We ran PBE calculations in VASP for 8 films that contain gallium. The table gives the resulting ionisation energy, electron affinity, band gap and surface energy for each of them.

```
crystal,crystal structure,film,ionisation energy (eV),electron affinity (eV),band gap (eV),surface energy (J/m²)
GaAlP2(11-20),P3m1,3.9 Å,5.872,3.77,2.103,0.609
GaAlN2(010),Pmc2_1,5.5 Å,5.706,3.56,2.148,1.489
AlGaInP3(010),Cm,6.0 Å,5.465,4.79,0.671,0.767
AlGa2As3(100),I-4m2,6.1 Å,5.125,4.77,0.353,0.655
Ga2InAs3(11-20),P3m1,6.3 Å,4.983,4.54,0.440,0.514
Ga2AsN(11-20),R3m,5.4 Å,4.922,4.59,0.334,0.388
Ga2InSb2As(11-20),P3m1,6.6 Å,4.773,4.43,0.348,0.383
Al2Ga2InSb5(11-20),R3m,8.9 Å,4.687,3.94,0.750,0.429
```

As a rule, though not without exceptions, a crystal with a larger band gap in this table also has a higher surface energy. Compare Al2Ga2InSb5(11-20) with AlGa2As3(100): the band gap is larger for Al2Ga2InSb5(11-20) (0.750 eV against 0.353 eV), while the surface energy is lower (0.429 J/m² against 0.655 J/m²).